### Crystals that contain titanium: densities of states near the Fermi level

For 21 crystals that contain titanium I computed the densities of states near the Fermi level with PBE in SIESTA, and the results are collected in the table below. The geometries used here come from an earlier relaxation with r2SCAN. The mean atomic mass does not depend on the calculations at all, as it is fixed by the formula.

```
crystal            DOS within 0.2 eV of the Fermi level (states/eV per atom)  mean atomic mass (u)
Ti2Al3Cu (Cm)                                                           0.73                  40.0
Ti2SiC (Pmmn)                                                           0.39                  34.0
TiCuRuW (P4mm)                                                          0.46                  99.1
TiAl6Ru3 (Amm2)                                                         0.42                  51.3
TiReGe (P-62m)                                                          0.24                 102.2
Hf3TiCN3 (P4mm)                                                         0.31                  79.7
TiTaN2 (Cm)                                                             0.61                  64.2
Hf2Ti3C2N3 (Imm2)                                                       0.34                  56.7
TiSi (Pnma)                                                             0.31                  38.0
TiNbAlC (P-3m1)                                                         0.31                  44.9
TiTaCu2 (P-6m2)                                                         1.02                  89.0
Ti2PdIrSi4 (Pm)                                                         0.53                  63.3
HfTi3Si2Ge2 (Pm)                                                        0.31                  65.4
Ti4Mo2CN (P-3m1)                                                        0.90                  51.2
Hf4TiC2N3 (R3m)                                                         0.25                  82.8
TiNbAl2Ru4 (R-3m)                                                       0.55                  74.9
TiTaNbC3 (I4mm)                                                         0.33                  59.6
TiTa2NbC4 (P2/m)                                                        0.34                  68.8
Ti2CuAg (P3m1)                                                          0.85                  66.8
TiRuCN (P3m1)                                                           0.57                  43.7
TiCuRhW (P4mm)                                                          0.75                  99.5
```

Sorting by mean atomic mass tells little about the density of states near the Fermi level here, as the two do not appear to be related.